## Films with (100) faces and their work function and maximum atomic spin moment

We ran LDA calculations in VASP 6.6.1 on 8 films with (100) faces, and what you see in the table are the resulting work function and maximum atomic spin moment.

| crystal | crystal structure | film | work function (eV) | max. spin moment of an atom (μB) |
|---|---|---|---|---|
| CuRhF8(100) | Imm2 | 6.2 Å | 8.902 | 0.900 |
| Mn2SO3(100) | – | 9 Å, S at the surface | 5.989 | 2.637 |
| Mn2SeO3(100) | – | 9 Å, Se at the surface | 5.421 | 2.575 |
| Li2FeNiO4(100) | I-4m2 | 3.9 Å | 4.824 | 2.667 |
| CrCoAs(100) | P4/nmm | 5.3 Å | 4.806 | 2.645 |
| PrClO(100) | P4/nmm | 3.9 Å | 4.206 | 1.895 |
| SmGa2Pd2(100) | I4/mmm | 4.1 Å | 4.135 | 5.552 |
| TiBrCl(100) | P4/nmm | 4.4 Å | 3.590 | 1.597 |

For maximum atomic spin moment and work function, there's no clear pattern across the table. The maximum atomic spin moment spans from 0.900 μB for CuRhF8(100) up to 5.552 μB for SmGa2Pd2(100).